# Calculated Poisson's ratio, effective electron mass, bulk modulus and Debye temperature for crystals that contain oxygen

Below you'll find Poisson's ratio, effective electron mass, bulk modulus and Debye temperature for 9 crystals that contain oxygen. These are calculated values. I used the unnamed code with PBEsol.

| crystal | Poisson's ratio | electron mass (mₑ) | bulk modulus (GPa) | elastic Debye temperature (K) |
|---|---|---|---|---|
| NaCu7O4 (C2/m) | 0.48 | 1.759 | 97.71 | 129.39 |
| LaTaO4 (P2/c) | 0.31 | 1.602 | 147.29 | 395.24 |
| Ba3Sc2O6 (I4/mmm) | 0.30 | 1.091 | 103.14 | 386.03 |
| Zr2Si3GeO12 (P2) | 0.25 | 1.004 | 43.45 | 376.78 |
| BaHf2PbO6 (P4/mmm) | 0.27 | 0.650 | 172.73 | 437.60 |
| SrTiO3 (I4/mcm) | 0.27 | 0.588 | 182.40 | 636.12 |
| Li3AlGa2O6 (C2/m) | 0.24 | 0.451 | 137.50 | 707.03 |
| CaMgSn2O6 (R3) | 0.29 | 0.314 | 135.92 | 501.28 |
| ScIn3O6 (R3) | 0.33 | 0.267 | 171.41 | 461.65 |

- Debye temperature and effective electron mass tend to go opposite ways. Where the Debye temperature is higher, the effective electron mass is usually smaller.
- LaTaO4 and Zr2Si3GeO12 go against this. LaTaO4 has the higher Debye temperature of the two (395.24 K against 376.78 K), but its effective electron mass is larger: 1.602 mₑ against 1.004 mₑ.
- Of all these crystals, NaCu7O4 has the largest effective electron mass and ScIn3O6 the smallest. The values are 1.759 mₑ and 0.267 mₑ.